This table contains 8 crystals of space group I-42m with their density and mean nearest-neighbour distance, calculated with GFN1-xTB in tblite.

```
crystal,density (g/cm³),mean nearest-neighbour distance (Å)
Al2GaInP4,3.320,2.420
Ga4SbAsP2,4.596,2.484
In4SbAsP2,5.213,2.621
Si3Ge4Sn,4.264,2.473
Al4SbAsP2,3.434,2.404
HfNb3S8,5.347,2.463
In4SbAs3,5.638,2.660
Ge7Pb,5.695,2.533
```

- In most cases, the larger the mean nearest-neighbour distance, the higher the density.
- Ga4SbAsP2 departs from the tendency relative to HfNb3S8: mean nearest-neighbour distance 2.484 Å against 2.463 Å, density 4.596 g/cm³ against 5.347 g/cm³. Its density is thus lower although its mean nearest-neighbour distance is larger.
- Mean nearest-neighbour distance: maximum 2.660 Å for In4SbAs3, minimum 2.404 Å for Al4SbAsP2.
- For Si3Ge4Sn and HfNb3S8, mean nearest-neighbour distance is nearly the same, 2.473 Å and 2.463 Å. Density, at 4.264 g/cm³ and 5.347 g/cm³, is clearly different.